Mean nearest-neighbour distance, band gap, effective hole mass and density for a set of crystals that contain nitrogen

This table covers 7 crystals that contain nitrogen. Its columns show the mean nearest-neighbour distance, band gap, effective hole mass and density. Each value is the result of a calculation with PBEsol, done in VASP.

| crystal | mean nearest-neighbour distance (Å) | band gap (eV) | hole mass (mₑ) | density (g/cm³) |
|---|---|---|---|---|
| ZnN2O6 (Pa-3) | 1.354 | 3.4 | 3.4 | 2.99 |
| ScAl2Ga2N5 (R3m) | 1.933 | 2.6 | 0.7 | 4.43 |
| Y2Sc2Ga3N7 (Imm2) | 2.167 | 1.0 | 0.4 | 5.96 |
| Sc5Al3N8 (Cmm2) | 2.114 | 0.5 | 0.4 | 4.26 |
| Sc3Al2BN6 (Amm2) | 1.851 | 0.7 | 0.4 | 3.54 |
| Sc3GaN4 (Pm) | 2.060 | 1.0 | 0.4 | 4.27 |
| B4P3N (Pmm2) | 1.772 | 0.5 | 0.3 | 3.10 |

The effective hole mass and the band gap tend to rise together. Where the effective hole mass is larger, the band gap is usually larger too.